We report here the gap between filled and empty levels, change in volume per atom and distance to the site's neighbours of 7 point defects in crystals that contain titanium, as calculated at the PBEsol level in the unnamed code.

| crystal | crystal structure | defect | gap between filled and empty levels (eV) | change in volume (%) | mean distance to neighbours (Å) |
|---|---|---|---|---|---|
| MgTi2O5 | Cmcm | V-doped, cell of 48 atoms | 0.476 | -0.3 | 1.94 |
| Ti2Pt2SiGe | P-4m2 | Ir-doped, cell of 24 atoms | 0.000 | 0.0 | 2.52 |
| ZrTi3O8 | P2 | N-doped, cell of 24 atoms | 0.582 | 1.0 | 2.03 |
| TiSiN2O | Cc | Ge-doped, cell of 30 atoms | 2.532 | 1.4 | 1.81 |
| CaTiGeO5 | C2/c | S-doped, cell of 32 atoms | 2.507 | 3.2 | 2.11 |
| Ba2ZrTiO6 | P4mm | As-doped, cell of 40 atoms | 0.000 | 3.5 | 2.40 |
| TiO2 | rutile | 6.25% La | 0.000 | 4.1 | 2.30 |

In general, the gap between filled and empty levels tends to be smaller where the distance to the site's neighbours is larger. S-doped CaTiGeO5 and V-doped MgTi2O5 depart from this pattern: with 2.11 Å against 1.94 Å, S-doped CaTiGeO5 has the larger distance to the site's neighbours, yet its gap between filled and empty levels of 2.507 eV is larger than the 0.476 eV found for V-doped MgTi2O5.